Results for crystals of space group P4_2/mmc that contain oxygen: density and volume per atom

The table below lists the density and volume per atom of 13 crystals of space group P4_2/mmc that contain oxygen, calculated with PBE in VASP 6.6.1. The mean atomic mass in the table is not a calculated result but follows directly from the chemical formula.

| crystal | density (g/cm³) | mean atomic mass (u) | volume per atom (Å³) |
|---|---|---|---|
| BaTiSnPbO6 | 7.5 | 61 | 13.5 |
| BaNaHfBiO6 | 7.3 | 64 | 14.7 |
| BaSrHfNbO6 | 7.0 | 59 | 14.1 |
| BaSrHfTiO6 | 6.7 | 55 | 13.6 |
| BaCaLuAsO6 | 6.6 | 52 | 13.1 |
| CoO | 6.4 | 37 | 9.7 |
| TaO2F | 6.3 | 58 | 15.4 |
| BaNaZrBiO6 | 6.2 | 56 | 14.9 |
| NiO | 6.2 | 37 | 10.1 |
| NiCu2O3 | 6.0 | 39 | 10.8 |
| FeO | 5.8 | 36 | 10.2 |
| ZnO | 5.4 | 41 | 12.5 |
| MnO | 5.1 | 35 | 11.6 |

A crystal with a larger volume per atom usually also has a higher mean atomic mass, with some exceptions. The comparison of BaNaZrBiO6 with BaTiSnPbO6 departs from the trend: the volume per atom is 14.9 Å³ for BaNaZrBiO6 and 13.5 Å³ for BaTiSnPbO6, but the mean atomic mass is 56 u and 61 u, so BaNaZrBiO6 has the lower value. A mean volume per atom of 14.0 Å³ is found for the 6 crystals that contain barium, compared with 11.5 Å³ for the rest. The largest volume per atom in the table belongs to TaO2F (15.4 Å³), the smallest to CoO (9.7 Å³).

Whether each of these crystals can actually be made is not established by such calculations. Some are known only on paper.